## The formation energy, mean nearest-neighbour distance and density of crystals of space group R3m

Calculations with PBEsol in GPAW give the formation energy, mean nearest-neighbour distance and density of the 16 crystals of space group R3m collected in the table. The mean atomic mass is not a result of the calculations. It follows directly from the chemical formula.

```
crystal      formation energy (eV/atom)  mean nearest-neighbour distance (Å)  density (g/cm³)  mean atomic mass (u)
CdGeN2                           0.2274                               1.9302            6.575                    53
AlGa4In3As8                     -0.2626                               2.4910            5.217                    78
TiSn3Te4S4                      -0.4274                               2.6108            5.301                    87
CdHgTeS                         -0.2899                               2.6129            6.669                   118
AgAuBr2                         -0.1336                               2.6313            6.693                   116
AlIn3Sb3As                      -0.1143                               2.6332            5.394                   101
Ca4Si5Ge3                       -0.4373                               2.6457            3.181                    43
GeSn3S4                         -0.4155                               2.6473            4.992                    70
Li2Sc2Te3Se                     -0.9835                               2.6581            3.882                    71
SrGeS3                          -0.6482                               2.6686            3.973                    51
SiSn2Pb                          0.2335                               2.6732            6.117                   118
CuBiPI                          -0.1094                               2.6995            7.104                   108
InPbAsSe                        -0.1504                               2.7168            6.000                   119
SrAg4BiSb                       -0.2623                               2.9008            8.746                   121
YInTeSe                         -1.1154                               3.0034            5.792                   103
Cs2GeSnI6                       -1.0927                               3.2003            4.712                   122
```

By and large, formation energy and density rise together in this table, with a higher formation energy usually meaning a higher density. Not every pair fits, however. For AlIn3Sb3As and CdHgTeS the formation energy is -0.1143 eV/atom and -0.2899 eV/atom, and the density is 5.394 g/cm³ and 6.669 g/cm³, so the higher formation energy here goes with the lower density.